I have now computed net spin moments per atom for 13 crystals of three elements with PBEsol, running GPAW 26.7.0, and the results are collected in the following table. The mean atomic mass in the table is not a calculated result. It follows directly from the formula of each crystal.

| crystal | structure | net moment per atom (μB) | mean atomic mass (u) |
|---|---|---|---|
| Mn2SiB | Pmn2_1 | 0.8 | 37 |
| VWO5 | Amm2 | 0.1 | 45 |
| Fe3Co2Ni7 | Amm2 | 1.3 | 58 |
| HfVS4 | Cmmm | 0.2 | 60 |
| LaCeCl6 | P-6 | 0.1 | 61 |
| Mn2TeS | R-3m | 0.0 | 67 |
| VMoSe4 | Pc | 0.2 | 77 |
| Co2RhMo | P4/mmm | 0.1 | 79 |
| TaCrSe4 | Cmmm | 0.5 | 91 |
| Mn3Fe3Pb2 | P-6m2 | 1.4 | 93 |
| Mn3WSb4 | P2/m | 1.0 | 104 |
| CoWGe | P-62m | 0.3 | 105 |
| Hf2MnCo | Heusler | 0.0 | 118 |

I see no clear relation between net spin moment per atom and mean atomic mass in this table.